## Results for films that contain oxygen: ionisation energy and band gap

The table lists the ionisation energy and band gap of 6 films that contain oxygen, calculated with revPBE+D3(BJ) in GPAW. The structures used here were obtained from an earlier relaxation with PBEsol.

```
crystal	crystal structure	film	ionisation energy (eV)	band gap (eV)
AlGaO3(10-11)	R-3	16.1 Å	6.874	2.85
Mg5Zn5Se6O4(11-20)	–	10 Å, O at the surface	5.234	1.88
SiGeO4(100)	P-42_1m	6.5 Å	8.356	3.15
GaInCu2O4(10-10)	P-3m1	10.9 Å	4.812	0.40
Bi2SeO2(101)	I4/mmm	7.4 Å	4.377	1.74
MgZnO2(010)	Pmmn	6.4 Å	5.025	2.24
```

- SiGeO4(100) has the highest ionisation energy in the table at 8.356 eV, while Bi2SeO2(101) has the lowest at 4.377 eV.
- A higher ionisation energy mostly goes with a larger band gap.
- Compared with MgZnO2(010), Mg5Zn5Se6O4(11-20) has a higher ionisation energy, 5.234 eV against 5.025 eV, and nevertheless a smaller band gap, 1.88 eV against 2.24 eV.